The values in this table are density of states near the Fermi level, maximum shift of a host atom and defect formation energy for 6 lithium interstitials in crystals that contain oxygen, calculated in the unnamed plane-wave code at the PBEsol level.

\begin{tabular}{lrrrrr}
\hline
crystal & crystal structure & defect & DOS within 0.4 eV of the Fermi level (states/eV per atom) & max. shift of a host atom (Å) & defect formation energy (eV) \\
\hline
Cr2FeO4 & spinel & Li interstitial, cell of 29 atoms & 0.256 & 0.912 & -0.2 \\
Mg6ZnCrO8 & P4/mmm & Li interstitial, cell of 33 atoms & 0.091 & 0.466 & 3.9 \\
VO2 & P4\_2/mnm & Li interstitial, cell of 25 atoms & 0.491 & 0.166 & -1.6 \\
SrCuO2 & Cmcm & Li interstitial, cell of 33 atoms & 0.199 & 0.164 & -0.9 \\
Fe2O3 & R-3c & Li interstitial, cell of 41 atoms & 0.726 & 0.161 & -1.1 \\
SrCu2O3 & Cmmm & Li interstitial, cell of 37 atoms & 0.307 & 0.139 & -1.4 \\
\hline
\end{tabular}

Crystals with a higher density of states near the Fermi level tend to have a lower defect formation energy, though this is a tendency rather than a strict rule. The trend does not hold everywhere. The Li interstitial in Cr2FeO4 has a higher density of states near the Fermi level than the Li interstitial in SrCuO2 (0.256 states/eV per atom vs. 0.199 states/eV per atom), and still its defect formation energy (−0.2 eV) is higher than that of the Li interstitial in SrCuO2 (−0.9 eV). Atoms are exchanged with the pure elements in these defect energies, and all defects are neutral.